## Maximum atomic spin moment and degree of spin polarisation near the Fermi level of crystals of four elements, calculated values

Calculations with PW91 in SIESTA supply the maximum atomic spin moment and degree of spin polarisation near the Fermi level of the 12 crystals of four elements shown below. All structures used here were first relaxed with PBEsol. It should be understood that the mean atomic mass follows from the formula and is not a calculated result. Calculations of this kind do not show whether all of these crystals can be made, and some of them exist only on paper.

```
crystal,max. spin moment of an atom (μB),degree of spin polarisation (%),mean atomic mass (u)
Mn2CoNiSb2 (R3m),3.45,91,79
BaZrFe2O6 (P4/mmm),2.36,61,44
La2VFeS6 (Fm-3m),2.36,12,58
Mn6ZnGeC2 (P4/mmm),2.32,45,49
V2AlGaO6 (R3),1.83,100,29
Mn2ReSnC (P4/mmm),1.48,16,85
Sr2HfRuO6 (I4/m),1.35,98,55
BaSrRu2O6 (Imm2),1.21,26,52
SrRu2SnO6 (Imm2),0.83,36,50
Fe2Ni2AsP (R-3m),0.82,60,56
Ba2TaRuO6 (P4/mmm),0.72,35,65
Y2Co2S3O3 (P-4m2),0.51,33,44
```

The values of the degree of spin polarisation near the Fermi level and those of the maximum atomic spin moment vary independently of one another, as far as this table shows.